The formation energies given here for 11 crystals that contain gallium are results of PET-MAD-S 1.6 calculations run in UPET 0.3.1. The mean atomic mass column is derived from the formula, not from the calculations.

| crystal | structure | mean atomic mass (u) | formation energy (eV/atom) |
|---|---|---|---|
| Al11Ga | Amm2 | 30.5 | 0.037 |
| GaIn5N6 | Amm2 | 60.7 | −0.056 |
| AlGa2Au3Te6 | Cm | 126.9 | −0.235 |
| GaTe | I4/mcm | 98.7 | −0.257 |
| Ga6AsP4N | P1 | 52.6 | −0.428 |
| GaIr | CsCl type | 131.0 | −0.443 |
| Nb3Ga2 | P4/mbm | 83.6 | −0.453 |
| Ga2InN3 | Imm2 | 49.4 | −0.458 |
| Ga2AsP | Cm | 61.3 | −0.475 |
| AlGa2As3 | Imm2 | 65.2 | −0.499 |
| LuGaN2 | P4/mmm | 68.2 | −1.041 |

Among these crystals, the formation energy is highest for Al11Ga (0.037 eV/atom) and lowest for LuGaN2 (−1.041 eV/atom). Sorting by the formation energy gives no clear order in the mean atomic mass.